Computed distance to the site's neighbours and density of states near the Fermi level for point defects in crystals that contain titanium

I calculated the distance to the site's neighbours and density of states near the Fermi level of 8 point defects in crystals that contain titanium with HSE06 in the unnamed code, and the table below lists the results.

| crystal | crystal structure | defect | mean distance to neighbours (Å) | DOS within 0.4 eV of the Fermi level (states/eV per atom) |
|---|---|---|---|---|
| Ti2Sn | P6_3/mmc | Nb-doped, cell of 36 atoms | 3.0171 | 0.51 |
| TiAg | P4/nmm | Hf-doped, cell of 32 atoms | 2.9220 | 0.32 |
| Ti2AlC | P6_3/mmc | V-doped, cell of 32 atoms | 2.0147 | 0.27 |
| TiAu | P4/nmm | 12.5% Ag | 2.9848 | 0.39 |
| Ti2Al2Cu2PtIr | P-4m2 | Pb-doped, cell of 32 atoms | 2.7834 | 0.38 |
| Ti | hcp | 2.08% Sr | 3.0278 | 0.70 |
| Ti2Cu | I4/mmm | Zr-doped, cell of 27 atoms | 2.8757 | 0.39 |
| Ti3Pd5 | P4/mmm | Hf-doped, cell of 32 atoms | 2.9577 | 0.45 |

Where the distance to the site's neighbours is larger, the density of states near the Fermi level is usually higher too. The rule is not strict. Hf-doped TiAg and Pb-doped Ti2Al2Cu2PtIr do not fit the trend: distance to the site's neighbours 2.9220 Å against 2.7834 Å, yet density of states near the Fermi level 0.32 states/eV per atom against 0.38 states/eV per atom, so the density of states near the Fermi level of Hf-doped TiAg is lower. For Nb-doped Ti2Sn and Ti with 2.08% Sr the distance to the site's neighbours is almost the same (3.0171 Å, 3.0278 Å). The density of states near the Fermi level is not: 0.51 states/eV per atom for Nb-doped Ti2Sn, 0.70 states/eV per atom for Ti with 2.08% Sr. The density of states near the Fermi level runs from 0.27 states/eV per atom for V-doped Ti2AlC up to 0.70 states/eV per atom for Ti with 2.08% Sr.